The table below lists the mean nearest-neighbour distance and surface energy of 8 films with (110) faces, all calculated with MACE-MPA-0 in MACE.

| crystal | crystal structure | film | mean nearest-neighbour distance (Å) | surface energy (J/m²) |
|---|---|---|---|---|
| NiMoSi(110) | half-Heusler | 9.9 Å | 2.36 | 1.8 |
| Na2CdSi(110) | F-43m | 4.9 Å | 2.75 | 0.2 |
| NiW(110) | P4/mmm | 11.3 Å | 2.59 | 3.0 |
| CoNiSi(110) | half-Heusler | 7.6 Å | 2.27 | 1.4 |
| Zn2NiCu(110) | P4/mmm | 5.8 Å | 2.50 | 1.3 |
| HfTiC2(110) | P4/mmm | 8.9 Å | 2.18 | 2.0 |
| TaNbGa6(110) | Cmme | 6.9 Å | 2.62 | 1.2 |
| AlPt(110) | P4/mmm | 18.1 Å | 2.65 | 0.8 |

For the mean nearest-neighbour distance, the extremes are Na2CdSi(110) (2.75 Å) and HfTiC2(110) (2.18 Å), the former being the largest and the latter the smallest. The surface energy and the mean nearest-neighbour distance tend to move in opposite directions: a higher surface energy mostly goes with a smaller mean nearest-neighbour distance. The trend does not hold for NiW(110) and CoNiSi(110). Although the surface energy of NiW(110) is higher (3.0 J/m² against 1.4 J/m²), its mean nearest-neighbour distance of 2.59 Å is larger than the 2.27 Å of CoNiSi(110).